**Computed volume per atom and density for a set of crystals of three elements**

This table summarises the volume per atom and density of 9 crystals of three elements. Each value comes from a vdW-DF2 calculation run in SIESTA 5.4.2.

```
crystal         structure  volume per atom (Å³)  density (g/cm³)
Hf3TiO8              C2/m                  12.7            7.738
SrHfO3   cubic perovskite                  14.8            7.051
MgNi3B              Pm-3m                  12.3            5.701
TiPbBr6                R3                  33.1            4.613
WSiO5                I4mm                  15.5            4.466
LiY6In              P-6m2                  30.6            4.446
TiVO4                Cmmm                  10.9            4.149
TiSi3O8              C2/m                   9.1            3.953
KClO3              P2_1/m                  17.6            2.314
```

Sorting by volume per atom does not bring the density into any recognisable order. Dividing the mean atomic mass by the volume per atom gives the density. The factor 1.6605 converts from u per Å³ to g/cm³.